**Computed outward shift of the neighbours and maximum shift of a host atom for point defects in crystals that contain cadmium**

Here are 13 point defects in crystals that contain cadmium, each with its outward shift of the neighbours and maximum shift of a host atom. The numbers come from calculations with PET-OMat-S, run in UPET.

| crystal | crystal structure | defect | mean outward shift of neighbours (Å) | max. shift of a host atom (Å) |
|---|---|---|---|---|
| MgZn2Cd3Te6 | P3m1 | Te vacancy (site 4 of 6), cell of 35 atoms | -0.507 | 1.093 |
| MgCdTe2 | R3m | Te vacancy (next to 3 Cd and 1 Mg), cell of 27 atoms | -0.327 | 0.696 |
| Mg3CdTe3Se | Pmm2 | Mg vacancy (next to 4 Te), cell of 31 atoms | -0.183 | 0.281 |
| Zn2CdO3 | Cm | Zn-on-Cd antisite (site 2 of 2), cell of 36 atoms | -0.181 | 0.190 |
| CdS | wurtzite | Cd vacancy, cell of 35 atoms | -0.113 | 0.132 |
| Cd5Se4S | Imm2 | S-on-Se antisite (site 2 of 2), cell of 30 atoms | -0.087 | 0.090 |
| ZnCd2S3 | Imm2 | Cd vacancy, cell of 29 atoms | -0.072 | 0.151 |
| ZnCdO2 | P3m1 | O vacancy (next to 1 Cd and 3 Zn), cell of 35 atoms | -0.002 | 0.498 |
| Zn3Cd2SeS4 | R3m | S vacancy (next to 1 Cd and 3 Zn), cell of 29 atoms | 0.004 | 0.787 |
| YCdPt | I4mm | Pt-on-Cd antisite, cell of 27 atoms | 0.013 | 0.396 |
| CaCd2As2 | P-3m1 | Cd-on-As antisite, cell of 30 atoms | 0.085 | 0.198 |
| ZnCdSnO4 | Imma | Cd-on-Zn antisite, cell of 28 atoms | 0.130 | 0.142 |
| Cd2AsPSe6 | – | Se-on-Cd antisite (site 2 of 2), sheet, cell of 30 atoms | 0.137 | 0.458 |

For this set of crystals, the outward shift of the neighbours does not track the maximum shift of a host atom. The Se-on-Cd antisite in Cd2AsPSe6 has the largest outward shift of the neighbours in the table. The smallest belongs to the Te vacancy in MgZn2Cd3Te6. Crystals that contain tellurium number 3 here. They have a mean outward shift of the neighbours of -0.339 Å, while the others have one of -0.009 Å.